### Results for crystals that contain silicon: maximum atomic spin moment and degree of spin polarisation near the Fermi level

The table below lists the maximum atomic spin moment and degree of spin polarisation near the Fermi level of 10 crystals that contain silicon, as calculated with r2SCAN in VASP. These calculations start from structures relaxed in a preceding step with PBE. While the other values are calculated, the mean atomic mass is simply obtained from the chemical formula.

| crystal | mean atomic mass (u) | max. spin moment of an atom (μB) | degree of spin polarisation (%) |
|---|---|---|---|
| VPtSi (half-Heusler) | 91.4 | 1.128 | 100 |
| CoNi2Ir3Si3 (P3m1) | 93.0 | 2.206 | 31 |
| NdFeAuSi3 (P-6m2) | 80.2 | 2.978 | 1 |
| Co2SiGe (P2_1/m) | 54.6 | 0.662 | 3 |
| Co2Pd4SiGe2 (Pm) | 79.7 | 1.532 | 44 |
| Ru4SiGe (P-6m2) | 84.2 | 1.141 | 48 |
| NiMoSi (half-Heusler) | 60.9 | 1.421 | 37 |
| VOs2Si (Heusler) | 114.9 | 1.021 | 99 |
| Ti3Co3Si2Ge (P-6) | 49.9 | 0.434 | 12 |
| VCo2Si (Heusler) | 49.2 | 1.188 | 100 |

In this table, maximum atomic spin moment and mean atomic mass show no clear relation to each other. For the 4 entries that contain germanium, the maximum atomic spin moment averages 0.942 μB, compared with 1.657 μB for all other entries. Among all entries, NdFeAuSi3 shows the largest maximum atomic spin moment and Ti3Co3Si2Ge the smallest maximum atomic spin moment, with values of 2.978 μB and 0.434 μB respectively. Some of these crystals exist only on paper, and calculations like these cannot show whether all of them can be made.